Table of density of states near the Fermi level and volume per atom for crystals of space group I4/mmm

Here are 13 crystals of space group I4/mmm. For each one we give the density of states near the Fermi level and volume per atom, calculated with PBEsol in VASP 6.6.1.

<table>
<tr><th>crystal</th><th>DOS within 0.2 eV of the Fermi level (states/eV per atom)</th><th>volume per atom (Å³)</th></tr>
<tr><td>AlFe7</td><td>1.093</td><td>11.1</td></tr>
<tr><td>AgRe4</td><td>1.005</td><td>15.0</td></tr>
<tr><td>GdOs2Si2</td><td>0.609</td><td>16.6</td></tr>
<tr><td>Ti4CN2</td><td>0.591</td><td>10.8</td></tr>
<tr><td>Ti3Cu4</td><td>0.520</td><td>13.5</td></tr>
<tr><td>Nb4CN2</td><td>0.470</td><td>11.9</td></tr>
<tr><td>Hf2VC3</td><td>0.374</td><td>11.2</td></tr>
<tr><td>CrIn2F4</td><td>0.343</td><td>16.6</td></tr>
<tr><td>Ag3Pd</td><td>0.291</td><td>16.0</td></tr>
<tr><td>Pt2Si</td><td>0.249</td><td>15.3</td></tr>
<tr><td>Pb4Bi2O</td><td>0.244</td><td>28.5</td></tr>
<tr><td>Ba3SnO4</td><td>0.243</td><td>19.3</td></tr>
<tr><td>Cd3Se2S</td><td>0.237</td><td>21.6</td></tr>
</table>

- The largest volume per atom belongs to Pb4Bi2O (28.5 Å³). The smallest volume per atom belongs to Ti4CN2 (10.8 Å³).
- Compare the volume per atom with the density of states near the Fermi level. On the whole, a larger volume per atom comes with a lower density of states near the Fermi level.
- Take GdOs2Si2 and Hf2VC3. The volume per atom of GdOs2Si2 is larger, 16.6 Å³ against 11.2 Å³. But its density of states near the Fermi level is higher, 0.609 states/eV per atom against 0.374 states/eV per atom.
- The 3 crystals that contain carbon have a mean volume per atom of 11.3 Å³. For the others the mean is 17.4 Å³.
- AlFe7 (11.1 Å³) and Hf2VC3 (11.2 Å³) are nearly level in the volume per atom. In the density of states near the Fermi level they are clearly apart, at 1.093 states/eV per atom and 0.374 states/eV per atom.